**Results for point defects in crystals that contain sulfur: change in volume per atom and distance to the site's neighbours**

Listed are 11 point defects in crystals that contain sulfur with their change in volume per atom and distance to the site's neighbours, as calculated in the unnamed plane-wave code with r2SCAN+rVV10.

```
crystal,crystal structure,defect,change in volume (%),mean distance to neighbours (Å)
MgCu2SiS4,Pmn2_1,"Ge-doped, cell of 32 atoms",0.85,2.233
Ag2HgSiSe2S2,C2,"Br-doped, cell of 32 atoms",3.31,2.314
PbS,rock salt,3.7% Ir,-1.71,2.453
TaS2,P6_3/mmc,"P-doped, cell of 24 atoms",-0.82,2.455
AlAgS2,P3m1,12.5% Se,2.11,2.481
ZrPtTeS3,P3m1,3.7% As,-0.12,2.502
GeS,Pnma,6.25% Si,-0.59,2.518
SnS2,CdI2 type,16.7% Li,-4.00,2.531
As2S3,C2/m,25% Sn,3.42,2.600
Mo4Te4Se3S,P3m1,"Ta-doped, cell of 48 atoms",0.49,2.754
GaTlSeS,P-6m2,12.5% Pb,2.23,2.943
```

Of the crystals listed, GaTlSeS with 12.5% Pb had the largest distance to the site's neighbours, 2.943 Å, and Ge-doped MgCu2SiS4 the smallest distance to the site's neighbours, 2.233 Å. No clear relation between distance to the site's neighbours and change in volume per atom was found in this table. A similar distance to the site's neighbours (2.453 Å for PbS with 3.7% Ir, 2.481 Å for AlAgS2 with 12.5% Se) did not mean a similar change in volume per atom, which came out as -1.71 % and 2.11 %. Of the crystals listed, 3 contain selenium. Their mean distance to the site's neighbours was 2.670 Å, that of the others 2.472 Å.